For 16 crystals of space group P-4m2, the table gives the volume per atom and formation energy. The calculations used r2SCAN as implemented in the unnamed plane-wave code.

| crystal | volume per atom (Å³) | formation energy (eV/atom) |
|---|---|---|
| HgPbTe2 | 41.6 | -0.191 |
| GaIn3Sb2As2 | 30.3 | -0.280 |
| Cs3RbPt2Cl12 | 30.0 | -1.518 |
| AlGa3Sb4 | 29.0 | -0.238 |
| In3AgAs2Se2 | 28.3 | -0.455 |
| AlInAs2 | 25.5 | -0.501 |
| Ba2CdSe2F2 | 25.1 | -2.704 |
| Sr2CdSe2F2 | 22.3 | -2.706 |
| Ca2CdSe2F2 | 20.0 | -2.656 |
| TiTlCuN2 | 16.5 | -0.378 |
| TiW7 | 16.1 | 0.073 |
| Si2GeC | 15.1 | 0.282 |
| TiWC2 | 12.9 | -0.079 |
| BiSbO4 | 12.8 | -1.116 |
| NbBiO4 | 12.5 | -2.026 |
| VSiC2 | 11.1 | 0.037 |

We find no clear link between the formation energy and the volume per atom here. The mean formation energy is -2.689 eV/atom over the 3 crystals that contain cadmium and -0.492 eV/atom over the remaining ones. Going down the group, the formation energy changes without a consistent direction: Ca2CdSe2F2 -2.656 eV/atom, Sr2CdSe2F2 -2.706 eV/atom, Ba2CdSe2F2 -2.704 eV/atom.

Calculations of this kind do not establish that all these crystals can be made. Some of them exist only on paper.